Crystals of space group P6_3/mmc: volume per atom, formation energy and maximum zone-centre phonon frequency without LO shift

This table contains 7 crystals of space group P6_3/mmc. Their volume per atom, formation energy and maximum zone-centre phonon frequency without LO shift were computed with MACE-MPA-0 in MACE.

| crystal | volume per atom (Å³) | formation energy (eV/atom) | max. phonon at Γ, no LO shift (cm⁻¹) |
|---|---|---|---|
| VCu3 | 12.707 | 0.17 | 226.74 |
| AlInO3 | 11.228 | −2.43 | 725.71 |
| BaPdS3 | 23.019 | −0.90 | 308.78 |
| ScAlO3 | 11.315 | −3.03 | 714.49 |
| Na3Sb | 29.318 | −0.43 | 188.23 |
| NbNi3 | 12.440 | −0.28 | 251.55 |
| HfMnSi | 15.415 | −0.48 | 371.30 |

Among the crystals listed, AlInO3 has the highest maximum zone-centre phonon frequency without LO shift, at 725.71 cm⁻¹, and Na3Sb the lowest, at 188.23 cm⁻¹. A higher formation energy is in general accompanied by a lower maximum zone-centre phonon frequency without LO shift. One departure is seen for VCu3, whose formation energy of 0.17 eV/atom is higher than the −0.43 eV/atom of Na3Sb, while its maximum zone-centre phonon frequency without LO shift of 226.74 cm⁻¹ is higher than the 188.23 cm⁻¹ of Na3Sb.